Below you'll find 10 crystals of space group Amm2 that contain sulfur with their band gap and effective electron mass. These are calculated values. The method was PBEsol, run in Quantum ESPRESSO 7.5.

| crystal | band gap (eV) | electron mass (mₑ) |
|---|---|---|
| Zn2Cd2TeSeS2 | 0.5 | 0.09 |
| Mg2SeSO8 | 3.6 | 0.68 |
| Cd2SeSO8 | 2.2 | 0.41 |
| Cd2Pb2TeSeS2 | 0.6 | 0.36 |
| ZrZn2Cu4GeS8 | 0.5 | 0.17 |
| BaSrZn2S2O2 | 2.2 | 0.42 |
| Zn3HgSe2S2 | 0.7 | 0.08 |
| CaCdS2O8 | 3.5 | 0.52 |
| Mg2Cd2TeSeS2 | 1.0 | 0.16 |
| Zr3HfS8 | 0.8 | 0.16 |

Split the table by whether the crystals contain oxygen. The 4 that do average 2.9 eV in band gap, the others 0.7 eV. Crystals with a larger band gap mostly have a larger effective electron mass as well. It is a tendency, not a strict rule. Against this, Zn3HgSe2S2 has a larger band gap than ZrZn2Cu4GeS8 (0.7 eV against 0.5 eV). Its effective electron mass, 0.08 mₑ, is smaller than that of ZrZn2Cu4GeS8, 0.17 mₑ. The band gaps here are from PBEsol. Those are usually smaller than what is measured.